MACE calculations with MACE-MPA-0 gave the volume per atom, elastic constant C33 and elastic constant C13 of the 9 crystals of four elements set out in the table.

| crystal | structure | volume per atom (Å³) | C33 (GPa) | C13 (GPa) |
|---|---|---|---|---|
| HfTiVN3 | I4mm | 10.245 | 389.09 | 152.4 |
| B5As2P2N | R3m | 11.522 | 370.78 | 105.9 |
| Y2CuAgO4 | P-6m2 | 16.556 | 250.95 | 72.8 |
| Al9NiAgIr | P4mm | 14.845 | 168.71 | 89.8 |
| MgGeSn2O6 | R3 | 12.654 | 154.01 | 82.6 |
| ScAl2GaS6 | R3 | 18.724 | 147.61 | 57.3 |
| Zn6TeSe4S | P3m1 | 24.125 | 107.59 | 31.9 |
| NiPbBi2O6 | R3 | 14.226 | 105.54 | 56.8 |
| Al2Ga2InSb5 | R3m | 31.023 | 91.64 | 26.8 |

Of the crystals listed, Al2Ga2InSb5 has the largest volume per atom, at 31.023 Å³, whilst HfTiVN3 has the smallest, at 10.245 Å³. Taken across the table, the crystals with the higher elastic constant C13 mostly show the smaller volume per atom. It does not hold for Y2CuAgO4 against NiPbBi2O6: elastic constant C13 72.8 GPa against 56.8 GPa, but volume per atom 16.556 Å³ against 14.226 Å³, so the volume per atom of Y2CuAgO4 is larger. Of the crystals listed, 3 contain aluminium. Their mean volume per atom is 21.531 Å³, whilst the others come to 14.888 Å³.